## A comparison of mean nearest-neighbour distance, maximum atomic spin moment and density among elemental crystals

The following table summarises calculated mean nearest-neighbour distance, maximum atomic spin moment and density for 8 elemental crystals, obtained with AM05 in Quantum ESPRESSO.

| crystal | structure | mean nearest-neighbour distance (Å) | max. spin moment of an atom (μB) | density (g/cm³) |
|---|---|---|---|---|
| Co | bcc | 2.39 | 1.788 | 9.340 |
| Co | I4/mmm | 2.39 | 1.795 | 9.335 |
| Ni | bcc | 2.38 | 0.598 | 9.380 |
| Co | hcp | 2.43 | 1.658 | 9.499 |
| Fe | bcc | 2.41 | 2.178 | 8.603 |
| Ni | I4/mmm | 2.39 | 0.637 | 9.356 |
| Co | fcc | 2.45 | 1.689 | 9.461 |
| Ir | bcc | 2.66 | 0.367 | 22.065 |

The two ends of the range in maximum atomic spin moment are marked by Fe, with 2.178 μB, and by Ir, with 0.367 μB. The density and the maximum atomic spin moment broadly move in opposite directions. Where the density is higher, the maximum atomic spin moment is usually smaller. The trend does not hold for every pair. For Co (hcp) the density is 9.499 g/cm³, higher than the 9.380 g/cm³ of Ni (bcc), but the maximum atomic spin moment of Co (hcp) is 1.658 μB, which is larger than the 0.598 μB found for Ni (bcc). Co (fcc) and Ni (I4/mmm) also go against the tendency. Although the density of Co (fcc) is higher (9.461 g/cm³ compared with 9.356 g/cm³ for Ni (I4/mmm)), its maximum atomic spin moment of 1.689 μB is larger than the 0.637 μB found for Ni (I4/mmm). The 4 crystals that contain cobalt have a mean maximum atomic spin moment of 1.732 μB, while the mean for the remaining crystals is 0.945 μB. Comparing Co (I4/mmm) with Ni (bcc) is instructive here: their density differs only slightly, 9.335 g/cm³ against 9.380 g/cm³, while their maximum atomic spin moment is clearly different, 1.795 μB against 0.598 μB.